The data set contains 9 point defects in crystals that contain tungsten. For each, the defect formation energy, outward shift of the neighbours and maximum shift of a host atom were calculated with PET-OMat-S+D3(BJ), using UPET 0.3.1.

| crystal | crystal structure | defect | defect formation energy (eV) | mean outward shift of neighbours (Å) | max. shift of a host atom (Å) |
|---|---|---|---|---|---|
| WMoSe3S | P3m1 | Mo-on-W antisite, cell of 24 atoms | -0.371 | -0.002 | 0.0 |
| WMo3Se3S5 | P3m1 | Se vacancy (site 2 of 3), cell of 35 atoms | 2.963 | 0.005 | 0.0 |
| WS2 | P6_3/mmc | S vacancy, cell of 23 atoms | 3.569 | -0.025 | 0.0 |
| W5Se4S6 | Cm | S vacancy (site 5 of 6), cell of 29 atoms | 3.707 | -0.015 | 0.1 |
| W2Mo2Se3S5 | P3m1 | S vacancy (site 4 of 5), cell of 35 atoms | 3.777 | -0.033 | 0.1 |
| WMoTeSe3 | P3m1 | Se-on-W antisite (next to 6 Se), cell of 36 atoms | 3.886 | 0.119 | 0.2 |
| W2Se3S | P3m1 | Se-on-W antisite (next to 6 Se), cell of 24 atoms | 4.382 | 0.108 | 0.2 |
| WMoSeS3 | P3m1 | S-on-Mo antisite (next to 6 S), cell of 36 atoms | 5.391 | 0.059 | 0.1 |
| WMoS4 | R3m | S-on-W antisite, cell of 24 atoms | 6.024 | 0.050 | 0.1 |

As a tendency, the maximum shift of a host atom is larger for crystals whose defect formation energy is higher. One case that departs from this is the S-on-W antisite in WMoS4, whose defect formation energy of 6.024 eV exceeds the 3.886 eV of the Se-on-W antisite in WMoTeSe3, while its maximum shift of a host atom of 0.1 Å is smaller than the 0.2 Å of the Se-on-W antisite in WMoTeSe3. Values of the defect formation energy lie between -0.371 eV, for the Mo-on-W antisite in WMoSe3S, and 6.024 eV, for the S-on-W antisite in WMoS4.

Only neutral defects are included, and the energies assume that atoms are exchanged with the pure elements.